The distance to the site's neighbours and substitution energy of point defects in crystals that contain oxygen

For 16 point defects in crystals that contain oxygen, the table gives the distance to the site's neighbours and substitution energy as calculated with PET-OMat-S+D3(BJ) in UPET.

| crystal | crystal structure | defect | mean distance to neighbours (Å) | substitution energy (eV) |
|---|---|---|---|---|
| KLiTaNbO6 | R3 | Sr-doped, cell of 40 atoms | 2.774 | −2.386 |
| NaLaO2 | R-3m | Hg-doped, cell of 28 atoms | 2.775 | 3.020 |
| ZrO2 | P4_2/nmc | Nb-doped, cell of 24 atoms | 1.986 | 3.466 |
| In2O3 | R3m | Ce-doped, cell of 35 atoms | 2.176 | −4.097 |
| Y2O3 | C2/m | Ta-doped, cell of 45 atoms | 2.294 | 4.682 |
| KLiNb2O6 | C2 | Zr-doped, cell of 30 atoms | 2.090 | −0.450 |
| SiGe3O8 | C2 | In-doped, cell of 24 atoms | 2.045 | 3.276 |
| SiO2 | P4_2/mnm | Al-doped, cell of 24 atoms | 1.862 | 1.225 |
| AlIn3O6 | R3 | Ge-doped, cell of 40 atoms | 1.996 | 1.117 |
| SnSiO4 | Cmmm | Bi-doped, cell of 24 atoms | 2.183 | 3.382 |
| Zr2TeSO2 | P2_1 | Br-doped, cell of 24 atoms | 2.767 | 0.565 |
| Zn2PHO5 | P-1 | Cu-doped, cell of 36 atoms | 2.047 | 2.329 |
| La2O3 | P-3m1 | Zr-doped, cell of 30 atoms | 2.256 | 1.213 |
| Al2GaInO6 | R3 | Mg-doped, cell of 40 atoms | 2.127 | −1.627 |
| LaAlO3 | R-3c | In-doped, cell of 40 atoms | 2.097 | 5.226 |
| MgZn3O4 | P3m1 | Ga-doped, −2% biaxial strain in the (0001) plane, cell of 32 atoms | 1.898 | −0.068 |

Across these crystals, the distance to the site's neighbours gives no clear indication of the substitution energy. Mg-doped Al2GaInO6 and In-doped LaAlO3 have nearly the same distance to the site's neighbours, 2.127 Å and 2.097 Å, but clearly different values of substitution energy, −1.627 eV and 5.226 eV. All defects are taken as neutral, with energies for atoms exchanged with the pure elements.